### Lattice parameter a and density of crystals with the bcc structure

The table below gives calculated values of the lattice parameter a and density for 13 crystals with the bcc structure. All calculations used LDA as implemented in VASP.

```
crystal  a (Å)  density (g/cm³)
Rh       3.010             12.5
Bi       3.884             11.8
Ni       2.717              9.7
Cd       3.441              9.2
Mn       2.727              9.0
Sb       3.709              7.9
Sn       3.704              7.8
In       3.677              7.7
P        3.011              3.8
Cl       3.322              3.2
B        2.281              3.0
Be       2.465              2.0
Na       4.050              1.1
```

The density ranges from 1.1 g/cm³ for Na to 12.5 g/cm³ for Rh. Within this set, the lattice parameter a shows no evident dependence on the density.

As is usual for LDA, the volumes fall slightly below measured values, which makes the densities slightly too high.